Calculated density and elastic constant C44 of crystals that contain yttrium

The following table holds calculated density and elastic constant C44 for 11 crystals that contain yttrium. UPET 0.3.1 was used with PET-OMat-S for all of them.

```
crystal     structure  density (g/cm³)  C44 (GPa)
Y4CdAs4S          R3m              4.1          4
Y2MgTiS6        P-6m2              3.1         18
YSn2Pb         P4/mmm              8.1         21
YAu         CsCl type             10.1         30
YFeBi2O6           R3              7.6         35
YNbPd            I4mm              7.6         44
YPt4B          P6/mmm             14.9         45
Y4MnFe3Si4      P-4m2              5.3         47
YGaPt           P-62m              9.9         51
Y3Ti3Al2C2       P4mm              4.3         59
YSc2N3          P-3m1              4.9        132
```

For these crystals, knowing the density does not help to guess the elastic constant C44. YPt4B has the highest density, with 14.9 g/cm³. Y2MgTiS6 has the lowest, with 3.1 g/cm³.